Calculated formation energy, volume per atom and density of crystals of space group Pmn2_1

The table lists formation energy, volume per atom and density for 7 crystals of space group Pmn2_1, calculated with MACE-MPA-0 in MACE 0.3.16. Unlike the other values, the mean atomic mass follows directly from the formula.

```
crystal    mean atomic mass (u)  formation energy (eV/atom)  volume per atom (Å³)  density (g/cm³)
V2CoRhGe2                 68.16                      -0.344                 13.75              8.2
GaInAsP                   72.61                      -0.306                 25.12              4.8
YScO3                     36.37                      -3.526                 12.02              5.0
Al2CoNi                   42.90                      -0.470                 12.01              5.9
ZnCdO2                    52.45                      -1.339                 14.44              6.0
CoPtGe2                   99.82                      -0.341                 15.02             11.0
AlCu2Sb                   68.96                      -0.018                 17.11              6.7
```

Across the table, mean atomic masses and volumes per atom mostly rise together. Not every pair follows the rule. The mean atomic mass of V2CoRhGe2 is higher than that of ZnCdO2, 68.16 u against 52.45 u, yet its volume per atom, 13.75 Å³, is smaller than that of ZnCdO2, 14.44 Å³. Of all entries, GaInAsP has the largest volume per atom, 25.12 Å³, and Al2CoNi the smallest, 12.01 Å³.